This table contains calculated values of lattice parameter a, formation energy and elastic constant C12 for 11 crystals of space group I-42m. The calculations used HSE06 and were carried out in VASP.

```
crystal     a (Å)  formation energy (eV/atom)  C12 (GPa)
In2CdSiAs4   6.01                       -0.29       43.2
Ga2CdSiAs4   5.79                       -0.33       50.0
AlAgHg2Te4   6.47                       -0.39       35.1
AlCd2AgTe4   6.48                       -0.54       34.5
AlCd2AgSe4   6.08                       -0.77       45.8
AlCd2AgS4    5.83                       -0.82       54.0
Al4SeCN2     4.77                       -0.83      107.4
Al4CSN2      4.68                       -0.97      116.9
Mg2InAgSe4   6.07                       -0.99       43.3
Ca2InAgSe4   6.42                       -1.23       36.1
Al4CN2O      4.38                       -1.43      159.8
```

Crystals with a higher elastic constant C12 mostly have a smaller lattice parameter a. AlCd2AgSe4 and In2CdSiAs4 deviate from this tendency. AlCd2AgSe4 has the higher elastic constant C12 of the two (45.8 GPa against 43.2 GPa), yet its lattice parameter a is larger than that of In2CdSiAs4 (6.08 Å against 6.01 Å). Of all entries, Al4CN2O has the highest elastic constant C12, 159.8 GPa, and AlCd2AgTe4 the lowest, 34.5 GPa.